The table below lists density, longitudinal speed of sound and transverse speed of sound for 14 crystals that contain aluminium. These are calculated values, obtained with SevenNet-0 using SevenNet. The mean atomic mass in the table is not a calculated result. It follows directly from the formula.

```
crystal      structure  density (g/cm³)  longitudinal speed of sound (km/s)  mean atomic mass (u)  transverse speed of sound (km/s)
Li3AlGa2SO5         P1            4.082                                 6.3                  24.9                             3.182
YSc2AlO6         P-6m2            3.992                                 7.5                  30.2                             3.627
AlCuO2            P3m1            4.503                                 5.8                  30.6                             2.354
Al2Ga2SnO8        C2/m            4.965                                 6.9                  33.9                             3.744
Be2AlNi3         P-3m1            6.112                                 6.1                  36.8                             2.308
Y2AlInO6            R3            5.528                                 6.2                  41.6                             3.336
Mn2Al2SiGe        P4mm            5.078                                 5.4                  44.1                             2.107
Al5As4P            I-4            3.371                                 6.1                  46.6                             3.296
LuAl2BiO6           R3            8.229                                 5.6                  53.4                             3.223
LaLu2AlO6           R3            7.661                                 5.5                  61.2                             2.806
HfZn3Al3          R-3m            5.896                                 4.5                  65.1                             2.240
Al3Sb2As          P3m1            3.971                                 4.5                  66.6                             2.282
Al2Ga5SbAs6        R3m            4.695                                 4.3                  69.6                             2.253
Al4AgPtRu2        R-3m            8.898                                 4.9                  76.6                             1.950
```

The longitudinal speed of sound is highest for YSc2AlO6, with 7.5 km/s, and lowest for Al2Ga5SbAs6, with 4.3 km/s. If you compare longitudinal speeds of sound and mean atomic masses, the crystals with the higher longitudinal speeds of sound mostly have the lower mean atomic masses. An example that does not fit is Y2AlInO6 against AlCuO2: 6.2 km/s against 5.8 km/s in longitudinal speed of sound, but 41.6 u against 30.6 u in mean atomic mass, so the mean atomic mass of Y2AlInO6 is higher. Another exception shows up when LuAl2BiO6 is compared with Mn2Al2SiGe. The longitudinal speed of sound of LuAl2BiO6 is higher, 5.6 km/s against 5.4 km/s, yet its mean atomic mass is higher: 53.4 u for LuAl2BiO6 and 44.1 u for Mn2Al2SiGe. Among the crystals, 7 contain oxygen. Their average longitudinal speed of sound is 6.3 km/s, against 5.1 km/s for the rest of the table.